Films that contain nickel: mean nearest-neighbour distance and surface energy

Below are the mean nearest-neighbour distance and surface energy for 15 films that contain nickel, calculated with PET-OMAD-S as implemented in UPET 0.3.1.

| crystal | crystal structure | film | mean nearest-neighbour distance (Å) | surface energy (J/m²) |
|---|---|---|---|---|
| In3Ni2(0001) | P-3m1 | 21.5 Å | 2.6117 | 1.19 |
| ZrNi(010) | Cmcm | 14.8 Å | 2.5978 | 1.44 |
| Zr2Ni(101) | I4/mcm | 8.2 Å | 2.5844 | 1.81 |
| Ba2Ni5Ge4(100) | C2/m | 10.8 Å | 2.4807 | 1.04 |
| VNi2(001) | Immm | 15.0 Å | 2.4660 | 2.76 |
| YNi(010) | Pnma | 4.1 Å | 2.4612 | 1.27 |
| NiPtGe2(100) | Pmn2_1 | 7.2 Å | 2.3808 | 1.47 |
| NiAs(10-10) | NiAs type | 6.3 Å | 2.3496 | 0.92 |
| NiSi(001) | Pmmn | 18.7 Å | 2.3377 | 1.93 |
| NiPdSi2(010) | Pmn2_1 | 5.4 Å | 2.3273 | 1.79 |
| NiSi2(111) | fluorite | 6.3 Å | 2.3150 | 1.21 |
| NiPtSi2(100) | Pmn2_1 | 7.0 Å | 2.3009 | 1.85 |
| CaNi2P2(100) | I4/mmm | 3.9 Å | 2.2781 | 1.23 |
| NiS(11-20) | NiAs type | 3.4 Å | 2.2046 | 0.24 |
| MgNiO3(0001) | R-3 | 4.5 Å | 1.8696 | 1.10 |

Sorting by mean nearest-neighbour distance tells little about the surface energy here, as the two do not appear to be related.